# Data on minimum direct gap, mean nearest-neighbour distance and ionisation energy for films with (100) faces

Calculations with PBEsol in GPAW supplied the minimum direct gap, mean nearest-neighbour distance and ionisation energy shown here for 17 films with (100) faces.

| crystal | crystal structure | film | minimum direct gap (eV) | mean nearest-neighbour distance (Å) | ionisation energy (eV) |
|---|---|---|---|---|---|
| NaZnP(100) | P4/nmm | 8.0 Å | 0.7 | 2.560 | 3.6 |
| RbLiS(100) | P4/nmm | 13.1 Å | 2.4 | 2.704 | 3.8 |
| NaBiS2(100) | Fdd2 | 9.9 Å | 1.0 | 2.683 | 4.8 |
| Sc2GeTe4(100) | I-4m2 | 5.9 Å | 1.1 | 2.756 | 4.9 |
| In3As2P(100) | I-4m2 | 8.5 Å | 0.9 | 2.573 | 5.0 |
| Al2GaAs3(100) | I-4m2 | 10.0 Å | 1.2 | 2.447 | 5.2 |
| Cs5Br4Cl(100) | I4/m | 11.3 Å | 4.1 | 3.447 | 5.5 |
| Cd2TeSe(100) | Pmn2_1 | 8.9 Å | 1.4 | 2.635 | 5.5 |
| Al5As2P3(100) | Imm2 | 5.9 Å | 0.5 | 2.369 | 5.5 |
| TaBiTe4(100) | Pmn2_1 | 3.9 Å | 1.9 | 2.668 | 5.5 |
| Zn2HgSe3(100) | Imm2 | 4.1 Å | 1.9 | 2.406 | 5.6 |
| Zn5SeS4(100) | Imm2 | 3.8 Å | 2.7 | 2.254 | 6.0 |
| MgZn4S5(100) | I-4 | 17.1 Å | 1.6 | 2.276 | 6.0 |
| MgGe3SnO8(100) | – | 10 Å, Sn at the surface | 3.4 | 1.910 | 6.1 |
| PbBrF(100) | P4/nmm | 4.1 Å | 3.5 | 2.505 | 6.8 |
| HfTiO4(100) | P2_1 | 9.7 Å | 2.4 | 1.946 | 7.3 |
| HfSnO4(100) | Cmmm | 10.2 Å | 1.3 | 2.020 | 7.4 |

Among all entries, HfSnO4(100) shows the highest ionisation energy (7.4 eV) and NaZnP(100) the lowest (3.6 eV). Mean nearest-neighbour distance and ionisation energy tend to move in opposite directions here: where the mean nearest-neighbour distance is larger, the ionisation energy is usually lower. For Cs5Br4Cl(100) (mean nearest-neighbour distance 3.447 Å, ionisation energy 5.5 eV) and NaZnP(100) (mean nearest-neighbour distance 2.560 Å, ionisation energy 3.6 eV), the tendency fails: the larger mean nearest-neighbour distance belongs to Cs5Br4Cl(100), yet its ionisation energy is higher. Averaged over the 3 crystals that contain oxygen, the ionisation energy is 6.9 eV. For the rest, it is 5.3 eV. Close in mean nearest-neighbour distance, at 2.704 Å and 2.668 Å, the crystals RbLiS(100) and TaBiTe4(100) still differ markedly in ionisation energy, with 3.8 eV and 5.5 eV.